# Calculated band gap and effective electron mass for crystals of four elements

The table below lists the band gap and effective electron mass of 6 crystals of four elements. All values were calculated with rev-vdW-DF2 in CP2K. Before these calculations, the structures had been relaxed with another method, LDA.

```
crystal   structure  band gap (eV)  electron mass (mₑ)
Cs2RbYF6      Fm-3m          6.575                0.46
Cs2KYF6       Fm-3m          7.094                0.46
Cs2YAgF6      Fm-3m          3.254                0.48
Cs2LiYF6      Fm-3m          8.071                0.44
ScZnInO4        R3m          1.858                0.27
Cs2NaYF6      Fm-3m          7.674                0.44
```

The largest effective electron mass in the table belongs to Cs2YAgF6 (0.48 mₑ). The smallest effective electron mass belongs to ScZnInO4 (0.27 mₑ). No clear connection between the band gap and the effective electron mass can be seen in these data.